### Survey of density of states near the Fermi level, maximum shift of a host atom and outward shift of the neighbours across antimony vacancies

The following 21 antimony vacancies were calculated with PBEsol. The program was VASP. The table shows their density of states near the Fermi level, maximum shift of a host atom and outward shift of the neighbours.

| crystal | crystal structure | defect | DOS within 0.4 eV of the Fermi level (states/eV per atom) | max. shift of a host atom (Å) | mean outward shift of neighbours (Å) |
|---|---|---|---|---|---|
| Co2Sb | P4/nmm | Sb vacancy, cell of 23 atoms | 1.39 | 0.2 | -0.08 |
| Ni3Pt3Sb2 | P-4m2 | Sb vacancy (next to 8 Ni and 4 Pt), cell of 31 atoms | 0.76 | 0.2 | -0.09 |
| SbTe2 | CdI2 type | Sb vacancy, cell of 26 atoms | 0.66 | 0.1 | -0.03 |
| MnNi2Sb | Heusler | Sb vacancy, cell of 31 atoms | 0.63 | 0.2 | -0.20 |
| TiGeSb | P4/nmm | Sb vacancy, cell of 23 atoms | 0.60 | 0.1 | 0.00 |
| Sb2Te3 | Immm | Sb vacancy (site 2 of 2), cell of 29 atoms | 0.56 | 0.1 | 0.04 |
| LaPd2Sb2 | P4/nmm | Sb vacancy (5-fold site), cell of 29 atoms | 0.50 | 1.5 | -0.63 |
| NiCuSb2 | P-3m1 | Sb vacancy, cell of 35 atoms | 0.42 | 0.2 | 0.11 |
| InPd2Sb | P4/mmm | Sb vacancy, cell of 31 atoms | 0.40 | 0.2 | 0.03 |
| Zr4GeSb7 | Pm | Sb vacancy (site 7 of 7), cell of 23 atoms | 0.39 | 0.3 | -0.09 |
| La2BiSb | R-3m | Sb vacancy, cell of 27 atoms | 0.34 | 0.1 | 0.06 |
| CdAuSb | half-Heusler | Sb vacancy, cell of 23 atoms | 0.34 | 0.2 | 0.08 |
| Au5Sb | R32 | Sb vacancy, cell of 23 atoms | 0.33 | 0.1 | -0.09 |
| PtSb2 | Pa-3 | Sb vacancy, cell of 23 atoms | 0.31 | 0.4 | -0.06 |
| Ba2BiSb2 | Immm | Sb vacancy, cell of 24 atoms | 0.31 | 0.5 | -0.08 |
| TlSbPBr | R3m | Sb vacancy, cell of 27 atoms | 0.24 | 0.1 | 0.09 |
| Ga2InSbP2 | P3m1 | Sb vacancy, cell of 23 atoms | 0.23 | 0.6 | -0.31 |
| Mg3Sb2P4 | P-43m | Sb vacancy (site 2 of 2), cell of 35 atoms | 0.19 | 0.2 | 0.22 |
| GaBSb2 | R3m | Sb vacancy (next to 3 B and 1 Ga), cell of 27 atoms | 0.17 | 2.9 | -0.82 |
| In2SbP | R3m | Sb vacancy, cell of 27 atoms | 0.14 | 0.7 | -0.32 |
| CaZn2SbAs | P3m1 | Sb vacancy, cell of 29 atoms | 0.13 | 0.5 | -0.41 |

At the top of the range lies the Sb vacancy in Mg3Sb2P4, with an outward shift of the neighbours of 0.22 Å. At the bottom lies the Sb vacancy in GaBSb2, with -0.82 Å. An inverse trend is visible. Crystals with a larger outward shift of the neighbours mostly show a smaller maximum shift of a host atom. Compare the Sb vacancy in NiCuSb2 and the Sb vacancy in SbTe2. The outward shift of the neighbours of the Sb vacancy in NiCuSb2 is larger, at 0.11 Å against -0.03 Å. Yet its maximum shift of a host atom is larger: 0.2 Å against 0.1 Å.